Each row of the table is one of 9 crystals of space group P4/nmm. The columns hold maximum atomic spin moment, degree of spin polarisation near the Fermi level and density of states near the Fermi level, and these were computed in VASP with r2SCAN. The crystal structures were relaxed beforehand with PBE, a different method from the one used for these values.

| crystal | max. spin moment of an atom (μB) | degree of spin polarisation (%) | DOS within 0.2 eV of the Fermi level (states/eV per atom) |
|---|---|---|---|
| CaTiBePb2 | 1.369 | 15.9 | 0.33 |
| YMnAs2 | 3.631 | 5.9 | 0.34 |
| LaMnSbO | 4.021 | 44.6 | 0.39 |
| FeSbAsS | 2.585 | 2.2 | 0.40 |
| CaMnSi | 2.618 | 44.2 | 0.66 |
| NiPd | 0.851 | 57.2 | 0.84 |
| FeNi | 2.839 | 65.9 | 0.85 |
| NiPt | 0.855 | 57.1 | 0.96 |
| NdFeSi | 3.004 | 48.3 | 2.31 |

Sorting the rows by density of states near the Fermi level reveals a pattern. Crystals whose density of states near the Fermi level is higher tend to have a degree of spin polarisation near the Fermi level that is higher, though not in every case. The tendency does not hold everywhere. Take FeSbAsS and CaTiBePb2. The density of states near the Fermi level of FeSbAsS is 0.40 states/eV per atom and that of CaTiBePb2 is 0.33 states/eV per atom, so FeSbAsS has the higher density of states near the Fermi level. Even so, the degree of spin polarisation near the Fermi level of FeSbAsS is lower than that of CaTiBePb2, 2.2 % compared with 15.9 %.

Averaged over the 3 crystals that contain nickel, the degree of spin polarisation near the Fermi level is 60.1 %. Averaged over all other crystals, it is 26.9 %. Of all the crystals here, FeNi has the highest degree of spin polarisation near the Fermi level, with 65.9 %. The lowest degree of spin polarisation near the Fermi level is found for FeSbAsS, with 2.2 %.